The table contains 11 films that contain lead. For each crystal it shows the surface energy and mean nearest-neighbour distance, calculated with PET-MAD-S 1.6 in UPET.

| crystal | crystal structure | film | surface energy (J/m²) | mean nearest-neighbour distance (Å) |
|---|---|---|---|---|
| CsPbI3(010) | Pnma | 9.5 Å | 0.174 | 3.2041 |
| Mg2Pb(10-10) | CdI2 type | 11.7 Å | 0.504 | 3.0445 |
| PbSe(110) | rock salt | 11.0 Å | 0.479 | 2.9656 |
| WPb2(0001) | P6_222 | 7.6 Å | 0.561 | 2.9035 |
| PdPb2(101) | I4/mcm | 6.8 Å | 0.576 | 2.7937 |
| CdPbTeSe(11-20) | R3m | 6.5 Å | 0.246 | 2.7542 |
| RhPb(10-10) | P6/mmm | 6.5 Å | 1.155 | 2.7243 |
| La2CdPd4Pb(10-10) | P-3m1 | 4.0 Å | 1.341 | 2.7054 |
| SnPb2Se2S(11-20) | P3m1 | 6.5 Å | 0.470 | 2.6865 |
| PbSnS2(10-10) | R-3m | 8.3 Å | 0.334 | 2.6578 |
| PbF2(010) | Pnma | 9.6 Å | 0.405 | 2.3760 |

The surface energy does not follow the mean nearest-neighbour distance in any clear way for these crystals. For La2CdPd4Pb(10-10) and SnPb2Se2S(11-20), the mean nearest-neighbour distance is 2.7054 Å and 2.6865 Å, respectively, which is nearly the same. The surface energy is 1.341 J/m² and 0.470 J/m², which is clearly different. Among these crystals, the mean nearest-neighbour distance ranges from 2.3760 Å for PbF2(010) to 3.2041 Å for CsPbI3(010).